The volume per atom and density of 10 crystals of space group P-1 were calculated with the unnamed code at the PBE level and are collected in the table. The mean atomic mass follows from the formula alone and needs no calculation.

| crystal | volume per atom (Å³) | density (g/cm³) | mean atomic mass (u) |
|---|---|---|---|
| AlH5 | 7.2 | 1.2 | 5 |
| Be | 7.9 | 1.9 | 9 |
| SnO3 | 14.1 | 4.9 | 42 |
| Zn | 15.6 | 7.0 | 65 |
| Al | 16.5 | 2.7 | 27 |
| Sn | 27.6 | 7.1 | 119 |
| Pb | 32.2 | 10.7 | 207 |
| Na | 36.9 | 1.0 | 23 |
| Ba | 64.5 | 3.5 | 137 |
| Rb | 94.6 | 1.5 | 85 |

At the top end, Pb reaches a density of 10.7 g/cm³, and at the bottom end Na has 1.0 g/cm³. On the whole, the density is higher where the mean atomic mass is higher.

Not every pair fits. Ba has a mean atomic mass of 137 u and Zn one of 65 u, yet the density of Ba (3.5 g/cm³) is lower than that of Zn (7.0 g/cm³). Although its atoms are heavier, Ba is the less dense of the two. Its volume per atom is 64.5 Å³, against 15.6 Å³ for Zn.